### Calculated surface energy, density of states near the Fermi level and work function for films with (101) faces

For 7 films with (101) faces we calculated the surface energy, density of states near the Fermi level and work function with r2SCAN, using VASP, and the results are collected in the table below.

```
crystal        crystal structure    film  surface energy (J/m²)  DOS within 0.2 eV of the Fermi level (states/eV per atom)  work function (eV)
TiSb2(101)                I4/mcm   6.5 Å                  0.931                                                       0.57                4.45
TaSn2(101)                I4/mcm  10.8 Å                  1.059                                                       0.52                4.36
NiPdSn4(101)              P4/mmm  14.6 Å                  0.602                                                       0.42                4.31
Ti2MoGe2(101)             P4/mbm  12.3 Å                  2.189                                                       0.59                4.00
Hf2Ge(101)                I4/mcm   6.1 Å                  2.160                                                       0.83                3.41
Th2Cu(101)                I4/mcm  11.1 Å                  1.289                                                       1.14                3.15
Sc2Sb(101)                P4/nmm  14.7 Å                  1.544                                                       1.14                2.76
```

Across the table, the work function ranges from 2.76 eV for Sc2Sb(101) to 4.45 eV for TiSb2(101). The work function and the density of states near the Fermi level broadly move in opposite directions: a larger work function usually comes with a lower density of states near the Fermi level. TiSb2(101) and NiPdSn4(101) run against this tendency. Although the work function of TiSb2(101) is larger, 4.45 eV as against 4.31 eV, its density of states near the Fermi level (0.57 states/eV per atom) is higher than that of NiPdSn4(101) (0.42 states/eV per atom).